## Selected films with (11-20) faces that contain nitrogen: calculated mean nearest-neighbour distance and surface energy

The 16 films with (11-20) faces that contain nitrogen below are listed with their mean nearest-neighbour distance and surface energy, computed by PBEsol in the unnamed plane-wave code.

| crystal | crystal structure | film | mean nearest-neighbour distance (Å) | surface energy (J/m²) |
|---|---|---|---|---|
| InBSbN(11-20) | R3m | 5.4 Å | 1.822 | 0.7 |
| MgGeN2(11-20) | P3m1 | 16.0 Å | 1.862 | 1.1 |
| GaN(11-20) | wurtzite | 8.0 Å | 1.895 | 1.9 |
| ZnMoN2(11-20) | P6_3/mmc | 5.8 Å | 1.915 | 2.7 |
| Ga2PN(11-20) | P3m1 | 3.5 Å | 1.943 | 0.4 |
| VMoN2(11-20) | P-6m2 | 4.2 Å | 1.989 | 2.8 |
| Ti2CN(11-20) | R-3m | 6.0 Å | 1.999 | 3.5 |
| Ti6NO2(11-20) | P-31m | 7.7 Å | 2.020 | 2.8 |
| MoN(11-20) | WC type | 4.3 Å | 2.073 | 2.4 |
| NbMoN2(11-20) | P-6m2 | 7.2 Å | 2.095 | 2.5 |
| YNbN2(11-20) | P6_3/mmc | 7.9 Å | 2.143 | 2.6 |
| Re3N(11-20) | P-6m2 | 7.0 Å | 2.179 | 4.1 |
| Zr2CN(11-20) | R-3m | 4.9 Å | 2.234 | 3.4 |
| YZrN2(11-20) | R-3m | 13.2 Å | 2.239 | 2.6 |
| In2AsN(11-20) | R3m | 5.8 Å | 2.243 | 0.6 |
| Ca2NCl(11-20) | R-3m | 10.9 Å | 2.426 | 1.0 |

No clear relation between surface energy and mean nearest-neighbour distance appears in this table. Re3N(11-20) has the highest surface energy in the table, 4.1 J/m². The lowest is that of Ga2PN(11-20), 0.4 J/m².